The following table brings together 9 films with (110) faces that contain molybdenum, with density of states near the Fermi level and work function for each, as calculated with PBEsol in the program SIESTA. The structures themselves were not optimized in this step but had already been relaxed with r2SCAN.

\begin{tabular}{lrrrr}
\hline
crystal & crystal structure & film & DOS within 0.2 eV of the Fermi level (states/eV per atom) & work function (eV) \\
\hline
TiNb2Mo3(110) & P4/mmm & 4.5 Å & 1.5 & 4.2 \\
Ta4WMo5(110) & P4/mmm & 4.5 Å & 1.4 & 4.4 \\
TaNb4Mo5(110) & P4/mmm & 6.8 Å & 1.2 & 4.3 \\
Nb2Mo3(110) & I4/mmm & 6.7 Å & 1.1 & 4.3 \\
Ru2Mo(110) & C2/m & 10.5 Å & 1.0 & 3.9 \\
TiTa4Mo5(110) & P4/mmm & 9.0 Å & 0.9 & 4.4 \\
Ta5CoMo4(110) & P4/mmm & 9.0 Å & 0.9 & 4.4 \\
Pd8Mo(110) & I4/mmm & 5.8 Å & 0.8 & 4.9 \\
TaMoN(110) & P4/nmm & 10.8 Å & 0.4 & 3.6 \\
\hline
\end{tabular}

The density of states near the Fermi level and the work function show no clear connection in this table. Taken as a group, the 3 crystals that contain niobium reach an average density of states near the Fermi level of 1.3 states/eV per atom, whereas the rest average 0.9 states/eV per atom. At one end of the range stands TiNb2Mo3(110), whose density of states near the Fermi level of 1.5 states/eV per atom is the highest here. At the other end is TaMoN(110), with 0.4 states/eV per atom.